All change in volume per atom, distance to the site's neighbours and substitution energy values in the following table come from PBE calculations in GPAW 26.7.0. The table covers 7 magnesium-doped crystals that contain germanium.

| crystal | crystal structure | defect | change in volume (%) | mean distance to neighbours (Å) | substitution energy (eV) |
|---|---|---|---|---|---|
| SiGe | Cm | Mg-doped, cell of 32 atoms | 0.98 | 2.59 | 1.481 |
| Si4Ge | Cm | Mg-doped, cell of 30 atoms | 1.88 | 2.59 | 2.027 |
| Si3Ge2 | C2/m | Mg-doped, cell of 30 atoms | 2.00 | 2.58 | 1.905 |
| Si4Ge3Sn | R3m | Mg-doped, cell of 32 atoms | −0.57 | 2.58 | 0.727 |
| Li4SiGeS6 | Cm | Mg-doped, cell of 36 atoms | 1.34 | 2.49 | 0.484 |
| Si4Ge3C | P-43m | Mg-doped, cell of 32 atoms | 0.94 | 2.15 | 0.148 |
| In2Ge2O7 | Fd-3m | Mg-doped, cell of 44 atoms | −0.51 | 2.08 | −0.871 |

- No crystal in the table has a change in volume per atom above that of Mg-doped Si3Ge2 (2.00 %) or below that of Mg-doped Si4Ge3Sn (−0.57 %).
- A larger change in volume per atom tends to come with a higher substitution energy here, although the pattern is not strict.
- There are exceptions, such as Mg-doped Si4Ge3C and Mg-doped Si4Ge3Sn: Mg-doped Si4Ge3C has the larger change in volume per atom (0.94 % against −0.57 %), yet its substitution energy is lower (0.148 eV against 0.727 eV).